**Sheets that contain gallium compared by layer spacing, mean nearest-neighbour distance, minimum direct gap and interlayer binding energy**

Here 7 sheets that contain gallium appear with their layer spacing, mean nearest-neighbour distance, minimum direct gap and interlayer binding energy, each computed with r2SCAN+D3(BJ) using VASP.

```
crystal                          form  layer spacing (Å)  mean nearest-neighbour distance (Å)  minimum direct gap (eV)  binding energy of the two layers (J/m²)
GaInSe2       turned 180°, Se over Se               8.95                               2.5547                     1.69                                   0.1605
GaInS2   turned 180°, S over a hollow               7.97                               2.4288                     1.90                                   0.2512
GaInSeS    parallel, Se over a hollow               8.13                               2.4908                     1.71                                   0.2512
GaSe             parallel, Se over Se               8.68                               2.4439                     2.27                                   0.1668
GaInTe2    parallel, Te over a hollow               8.74                               2.6840                     1.28                                   0.2353
GaS            turned 180°, S over Ga               7.80                               2.3265                     2.80                                   0.2619
Ga2TeSe          parallel, Te over Ga               8.27                               2.4963                     1.36                                   0.2472
```

The minimum direct gap ranges from 1.28 eV for GaInTe2 to 2.80 eV for GaS. Crystals with a larger minimum direct gap mostly have a smaller mean nearest-neighbour distance. GaInSe2 and Ga2TeSe go against this tendency: GaInSe2 has the larger minimum direct gap (1.69 eV against 1.36 eV), yet its mean nearest-neighbour distance is larger (2.5547 Å against 2.4963 Å). We split the table: the 4 crystals that contain indium average 1.65 eV in minimum direct gap, the others 2.14 eV.